Calculated mean nearest-neighbour distance, formation energy and birefringence of crystals that contain oxygen

For 10 crystals that contain oxygen, the mean nearest-neighbour distance, formation energy and birefringence were calculated with PBEsol using the unnamed code, and the results are collected in the following table.

```
crystal	structure	mean nearest-neighbour distance (Å)	formation energy (eV/atom)	birefringence, extraordinary less ordinary index
NaLiCO3	P6_3/mmc	1.66	-1.716	-0.16
SrTiO3	I4/mcm	2.08	-3.259	0.01
ScNbO4	I4_1/a	1.93	-3.128	-0.13
YScNb2O8	I-4	1.94	-3.174	-0.09
YNbO4	I4_1/a	1.95	-3.245	-0.07
K2TaNbO6	P4/mmm	2.16	-2.666	0.00
Na3LiC2O6	P-6m2	1.67	-1.738	-0.15
NaLi3C2O6	P-3m1	1.64	-1.763	-0.17
ScAlO3	R-3c	1.91	-3.267	-0.09
K2TaNbO6	Fm-3m	2.16	-2.666	0.00
```

Among these crystals, the highest birefringence belongs to SrTiO3 (0.01) and the lowest birefringence to NaLi3C2O6 (-0.17). A tendency can be seen for the mean nearest-neighbour distance to be larger in crystals whose birefringence is higher.

Against this trend, SrTiO3 has a higher birefringence than K2TaNbO6 (P4/mmm) (0.01 and 0.00), but a mean nearest-neighbour distance that is smaller, 2.08 Å as opposed to 2.16 Å. Averaged over the 3 crystals that contain carbon, the birefringence is -0.16. For the remaining crystals the mean is -0.05.